Table of bulk modulus and density for crystals with the bcc structure

For 11 crystals with the bcc structure, we calculated the bulk modulus and density with r2SCAN in GPAW, and the results are collected below.

| crystal | bulk modulus (GPa) | density (g/cm³) |
|---|---|---|
| Nb | 173.70 | 8.551 |
| Na | 7.75 | 1.013 |
| Ba | 8.58 | 3.486 |
| Bi | 55.28 | 11.103 |
| Ta | 200.35 | 16.537 |
| K | 3.71 | 0.877 |
| Sb | 65.23 | 7.554 |
| Li | 13.15 | 0.545 |
| W | 312.22 | 19.113 |
| Mo | 269.59 | 10.153 |
| Tl | 32.94 | 11.419 |

- W has the highest density in the table, at 19.113 g/cm³, while Li has the lowest density, at 0.545 g/cm³.
- The density and the bulk modulus go roughly together in this table, in that a higher density usually comes with a higher bulk modulus.
- This does not hold for Tl and Nb. The density of Tl is higher (11.419 g/cm³ against 8.551 g/cm³), but its bulk modulus of 32.94 GPa is lower than the 173.70 GPa of Nb.